### Single layers, with calculated band gap and maximum atomic spin moment

Using VASP and HSEsol, the band gap and maximum atomic spin moment were calculated for 10 single layers. The results are tabulated below. The crystal structures used here had previously been relaxed with PBE.

| crystal | band gap (eV) | max. spin moment of an atom (μB) |
|---|---|---|
| VAsCl | 0.0 | 1.29 |
| FeTe | 0.0 | 2.91 |
| NbCrS4 | 0.0 | 2.91 |
| CrCl3 | 3.9 | 2.98 |
| CrBr3 | 3.1 | 3.07 |
| CrI3 | 2.1 | 3.22 |
| FeBiSbTe4 | 0.0 | 3.46 |
| MnPtSeS3 | 0.9 | 3.50 |
| Mn2SbPSe6 | 0.0 | 4.22 |
| MnPTe3 | 0.0 | 4.36 |

No clear relation between the maximum atomic spin moment and the band gap is apparent in this table. The maximum atomic spin moment is largest for MnPTe3 and smallest for VAsCl, with values of 4.36 μB and 1.29 μB respectively.